Below are the net spin moment per atom and density of states near the Fermi level of 8 films with (10-11) faces. None of these numbers are measured. They come from PBE calculations done in VASP.

```
crystal         crystal structure                    film  net moment per atom (μB)  DOS within 0.2 eV of the Fermi level (states/eV per atom)
AlCo(10-11)                  R-3m                   9.3 Å                      0.63                                                       0.68
Al4Co(10-11)                 R-3m                   9.8 Å                      0.09                                                       0.61
CrNi2S2(10-11)                  –  8 Å, Cr at the surface                      0.60                                                       0.59
NiPd(10-11)                  R-3m                   9.3 Å                      0.51                                                       1.66
FeCu4(10-11)                 R-3m                   8.8 Å                      0.53                                                       0.54
VNi2S2(10-11)                   –   8 Å, V at the surface                      0.35                                                       0.82
Ni2Cu3(10-11)                R-3m                   4.4 Å                      0.18                                                       0.96
Ni4Pd(10-11)                 R-3m                   8.9 Å                      0.61                                                       1.64
```

For these crystals, knowing the net spin moment per atom does not help much in guessing the density of states near the Fermi level. The largest net spin moment per atom in the table belongs to AlCo(10-11) (0.63 μB), and the smallest to Al4Co(10-11) (0.09 μB).